### Calculated maximum zone-centre phonon frequency without LO shift, minimum optical phonon frequency and Young's modulus for crystals that contain molybdenum

The table lists the maximum zone-centre phonon frequency without LO shift, minimum optical phonon frequency and Young's modulus of 12 crystals that contain molybdenum. All values were calculated with r2SCAN in the unnamed plane-wave code.

```
crystal,structure,"max. phonon at Γ, no LO shift (cm⁻¹)",min. optical phonon at Γ (cm⁻¹),Young's modulus (GPa)
ZrVMo2,P2/m,268.8,135.08,132
AlNi2Mo,Heusler,311.9,143.15,143
TiNbAlMo,F-43m,333.6,181.33,154
NbNiWMo,F-43m,233.1,129.73,161
TaNbMo,P3m1,208.2,138.70,162
TiNbMo2,Cmmm,244.8,81.42,172
NbMo,P2_1/m,246.4,180.71,197
TiTaMoP3,P3m1,400.7,137.47,279
ZrNbMoC2,R3m,621.0,125.82,328
AlCo2Mo,P4/mmm,365.8,174.10,373
WMoSi4,Cmmm,448.0,185.78,468
TaW2MoC4,Pmm2,738.8,150.94,587
```

Sorting by Young's modulus roughly sorts by maximum zone-centre phonon frequency without LO shift too. Crystals with a higher Young's modulus mostly have a higher maximum zone-centre phonon frequency without LO shift. One exception is TaNbMo. It has a higher Young's modulus than ZrVMo2 (162 GPa against 132 GPa), but its maximum zone-centre phonon frequency without LO shift is lower (208.2 cm⁻¹ against 268.8 cm⁻¹). The Young's modulus is highest for TaW2MoC4 and lowest for ZrVMo2. The values are 587 GPa and 132 GPa.